**Computed substitution energy and density of states near the Fermi level for lead-doped crystals that contain nitrogen**

We calculated the substitution energy and density of states near the Fermi level of 20 lead-doped crystals that contain nitrogen using PBE as implemented in VASP. The table below collects the values.

```
crystal     crystal structure                                                                 defect  substitution energy (eV)  DOS within 0.4 eV of the Fermi level (states/eV per atom)
Ti2CN                    R-3m                                             Pb-doped, cell of 28 atoms                     9.062                                                       0.35
TiN                 rock salt                                             Pb-doped, cell of 32 atoms                     8.964                                                       0.39
Ti6CN5                   Cmmm                                             Pb-doped, cell of 24 atoms                     8.957                                                       0.42
HfTi2CN2               I4/mmm                                             Pb-doped, cell of 30 atoms                     7.600                                                       0.37
Zr3TiN4                P4/mmm   Pb-doped, +0.75% biaxial strain in the (001) plane, cell of 32 atoms                     7.044                                                       0.39
ZrHfCN                 P4/mmm                                             Pb-doped, cell of 32 atoms                     6.978                                                       0.23
TaNbCN                   P3m1                                             Pb-doped, cell of 36 atoms                     6.765                                                       0.36
Zr2HfN3                I4/mmm                                             Pb-doped, cell of 30 atoms                     6.545                                                       0.32
Zr2TiN3                  P2/m                                             Pb-doped, cell of 24 atoms                     6.505                                                       0.38
Ta2WMoN4                P-6m2                                             Pb-doped, cell of 32 atoms                     6.411                                                       0.40
TaNbN2                   Pmma                                             Pb-doped, cell of 32 atoms                     6.354                                                       0.22
TaNb2CN2                 P3m1                                             Pb-doped, cell of 24 atoms                     6.325                                                       0.37
Sc3TiN4                 Pm-3m                                             Pb-doped, cell of 32 atoms                     6.208                                                       0.16
NbMoN2               P6_3/mmc                                             Pb-doped, cell of 32 atoms                     5.427                                                       0.31
Zr3VN4                  Pm-3m                                             Pb-doped, cell of 32 atoms                     4.488                                                       0.33
TaWMoN3                    R3  Pb-doped, +0.75% biaxial strain in the (0001) plane, cell of 24 atoms                     3.550                                                       0.44
Al2In6AsN7                 Cm                                             Pb-doped, cell of 32 atoms                     1.913                                                       0.12
Ti2AlN               P6_3/mmc                                             Pb-doped, cell of 32 atoms                     1.115                                                       0.46
ZrTiInN                 P-6m2                                             Pb-doped, cell of 32 atoms                     0.565                                                       0.56
Sc6In2CN                Fm-3m                                             Pb-doped, cell of 40 atoms                     0.067                                                       0.38
```

In this table, the substitution energy and the density of states near the Fermi level showed no clear relation to each other. Although the substitution energy of Pb-doped TaNb2CN2 (6.325 eV) was close to that of Pb-doped Sc3TiN4 (6.208 eV), their densities of states near the Fermi level differed markedly, at 0.37 states/eV per atom and 0.16 states/eV per atom.

The energies given were for neutral defects, measured against the pure elements as the source and sink of atoms.